Listed below are 8 crystals of space group C222 that contain antimony together with their minimum optical phonon frequency, lattice parameter c, formation energy and maximum zone-centre phonon frequency without LO shift. These values were obtained from PET-OMat-S calculations in UPET.

```
crystal       min. optical phonon at Γ (cm⁻¹)  c (Å)  formation energy (eV/atom)  max. phonon at Γ, no LO shift (cm⁻¹)
Al2SbAs                                    71   5.98                     -0.2957                                 353.8
Sc2NbVGa4Sb4                              -41   5.48                     -0.2325                                 255.2
Mg4Sc2NbVSb4                               52   5.61                     -0.0792                                 316.1
In8AuSb                                    15   6.80                     -0.0671                                 121.8
Ga8AuSb                                    26   6.18                     -0.0345                                 173.2
GaInSb2                                    18   8.23                      0.0158                                 149.4
AuSn2Sb2                                   27   6.55                      0.0193                                 114.1
In2SbP                                     23   7.97                      0.0993                                 179.5
```

The largest lattice parameter c in the table belongs to GaInSb2 (8.23 Å). The smallest belongs to Sc2NbVGa4Sb4 (5.48 Å). In general, crystals with a larger lattice parameter c also have a higher formation energy, although the relation is not strict. The tendency is not followed by Al2SbAs and Sc2NbVGa4Sb4. Here Al2SbAs has the larger lattice parameter c, 5.98 Å compared with 5.48 Å, while its formation energy of -0.2957 eV/atom is lower than the value of -0.2325 eV/atom for Sc2NbVGa4Sb4. Separating the 3 crystals that contain indium from the rest gives mean lattice parameters c of 7.67 Å and 5.96 Å, respectively. The phonon frequencies below follow the usual convention, in which an imaginary frequency is reported as a negative value. Where one appears, the structure is not stable in the form considered.